**Mean nearest-neighbour distance and surface energy of films with (110) faces**

For 15 films with (110) faces, the mean nearest-neighbour distance and surface energy were computed at the PET-OMAD-S level with UPET 0.3.1. The table gives the results.

```
crystal	crystal structure	film	mean nearest-neighbour distance (Å)	surface energy (J/m²)
Ti2ZnSn(110)	Pmmm	9.5 Å	2.782	1.3
TiPtSi(110)	half-Heusler	10.4 Å	2.469	2.2
LaSe(110)	rock salt	6.4 Å	2.970	0.7
AlGeAsSe(110)	P4/mmm	8.2 Å	2.618	0.4
Zn2AgAu(110)	Heusler	4.4 Å	2.680	0.9
In2Ge(110)	antifluorite	11.9 Å	2.886	0.4
CuBr(110)	zinc blende	15.8 Å	2.373	0.0
LiAgCl2(110)	P4/mmm	5.3 Å	2.519	0.1
HfSnS4(110)	Imma	5.2 Å	2.426	0.4
AgCl(110)	rock salt	21.2 Å	2.677	0.4
Si3GeC2(110)	C222_1	9.1 Å	2.000	1.5
Sc3Ga2N5(110)	I4/mmm	6.6 Å	2.119	1.1
Ti2TaBi(110)	P4/mmm	4.9 Å	2.684	1.2
CoSi2(110)	fluorite	9.4 Å	2.278	1.9
Ta2W2Mo3(110)	C2/m	4.4 Å	2.510	3.2
```

We find no clear link between the surface energy and the mean nearest-neighbour distance for this set of crystals.